### Crystals that contain tungsten and their Debye temperature and longitudinal speed of sound

This table covers Debye temperature and longitudinal speed of sound for 10 crystals that contain tungsten. The numbers come from calculations. They were run in UPET 0.3.1 with PET-OMat-S.

| crystal | elastic Debye temperature (K) | longitudinal speed of sound (km/s) |
|---|---|---|
| Ti3Al2W3C4 (P3m1) | 507.6 | 6.19 |
| TaW (Cmmm) | 260.6 | 4.32 |
| MgHgW2O8 (P2) | 325.1 | 4.65 |
| CoW2Si (F-43m) | 283.7 | 4.84 |
| HfWO5 (Pmm2) | 337.1 | 5.62 |
| Nb3WO8 (Pmmm) | 522.8 | 7.21 |
| Cr3W2N5 (P-6m2) | 549.9 | 5.85 |
| TaWSi3Ge (Amm2) | 503.5 | 6.11 |
| Hf2WMoN4 (C2/m) | 525.5 | 6.24 |
| CrWB8 (C2/m) | 935.7 | 9.12 |

There is a trend here. Where the Debye temperature is higher, the longitudinal speed of sound is mostly higher as well. An exception is Cr3W2N5 compared with Ti3Al2W3C4. Its Debye temperature is higher: 549.9 K versus 507.6 K. Its longitudinal speed of sound is lower: 5.85 km/s versus 6.19 km/s. CrWB8 has the highest longitudinal speed of sound in the table, at 9.12 km/s. TaW has the lowest, at 4.32 km/s.